Net spin moment per atom outside the frozen 4f shells, formation energy and volume per atom were calculated for 16 crystals that contain iron with PBE in VASP and are collected below.

| crystal | structure | net moment per atom, without frozen 4f (μB) | formation energy (eV/atom) | volume per atom (Å³) |
|---|---|---|---|---|
| DyFeSi2 | Immm | 0.000 | −0.58 | 16.4 |
| Nd3Ga2Fe2 | Pnma | 0.000 | −0.21 | 22.1 |
| Pr2Fe12P7 | P-6 | 0.048 | −0.66 | 12.5 |
| Ho2Y3AlFe5 | Cmcm | 0.091 | −0.10 | 19.8 |
| Nd4Ga12Fe | Im-3m | 0.112 | −0.53 | 19.9 |
| Ho4Fe5Si3 | P4mm | 0.374 | −0.46 | 17.5 |
| Nd3Cd6FeCo8 | Cmmm | 0.657 | 0.06 | 17.9 |
| NdDy2Al6Fe9 | P6/mmm | 0.847 | −0.26 | 15.6 |
| TbFe6Ge2Sn4 | P6/mmm | 0.958 | −0.18 | 16.4 |
| SmFe4Ge2 | Pnnm | 1.204 | −0.30 | 15.2 |
| DyV2Fe10 | Immm | 1.279 | −0.07 | 12.9 |
| Pr2Ga2Fe15C3 | R-3m | 1.379 | −0.07 | 12.8 |
| Nd2Al2Fe15 | R-3m | 1.477 | −0.04 | 13.7 |
| Sm2Fe17C2 | C2/m | 1.699 | −0.04 | 12.8 |
| Dy2Fe15Co2C | C2/m | 1.741 | −0.04 | 12.9 |
| NdErFe17 | R3m | 2.052 | 0.02 | 13.6 |

- In most rows a higher formation energy goes with a larger net spin moment per atom outside the frozen 4f shells.
- Exception: Nd3Cd6FeCo8 has the higher formation energy (0.06 eV/atom vs −0.07 eV/atom for Pr2Ga2Fe15C3), but its net spin moment per atom outside the frozen 4f shells is smaller (0.657 μB vs 1.379 μB).
- The highest formation energy belongs to Nd3Cd6FeCo8 (0.06 eV/atom) and the lowest to Pr2Fe12P7 (−0.66 eV/atom).